### Work function and density of states near the Fermi level for a set of films with (110) faces

We calculated the work function and density of states near the Fermi level of 9 films with (110) faces with optB86b-vdW, using VASP 6.6.1. The results are collected in the table. We took the crystal structures from an earlier relaxation with r2SCAN.

<table>
<tr><th>crystal</th><th>crystal structure</th><th>film</th><th>work function (eV)</th><th>DOS within 0.2 eV of the Fermi level (states/eV per atom)</th></tr>
<tr><td>ScS(110)</td><td>rock salt</td><td>7.3 Å</td><td>3.35</td><td>0.6</td></tr>
<tr><td>LiIn(110)</td><td>CsCl type</td><td>4.7 Å</td><td>3.61</td><td>0.3</td></tr>
<tr><td>SrCu2Sb2(110)</td><td>P4/nmm</td><td>4.5 Å</td><td>4.00</td><td>0.4</td></tr>
<tr><td>LiBi(110)</td><td>P4/mmm</td><td>11.8 Å</td><td>4.13</td><td>0.4</td></tr>
<tr><td>ZrAu2(110)</td><td>I4/mmm</td><td>12.5 Å</td><td>4.57</td><td>0.5</td></tr>
<tr><td>Al5Co2NiIr2(110)</td><td>P2/m</td><td>10.6 Å</td><td>4.59</td><td>0.5</td></tr>
<tr><td>Ta2NbIr(110)</td><td>Heusler</td><td>9.0 Å</td><td>4.78</td><td>0.8</td></tr>
<tr><td>VRh8(110)</td><td>I4/mmm</td><td>11.3 Å</td><td>5.10</td><td>1.3</td></tr>
<tr><td>NiPtRu2(110)</td><td>Pmmm</td><td>4.3 Å</td><td>5.48</td><td>1.6</td></tr>
</table>

Of the crystals in the table, NiPtRu2(110) has the highest density of states near the Fermi level (1.6 states/eV per atom) and LiIn(110) the lowest (0.3 states/eV per atom). As a rule, the density of states near the Fermi level is higher where the work function is larger, though the rule is not strict. The tendency does not hold for LiBi(110) and ScS(110). With 4.13 eV against 3.35 eV, LiBi(110) has the larger work function, but with 0.4 states/eV per atom against 0.6 states/eV per atom, its density of states near the Fermi level is lower.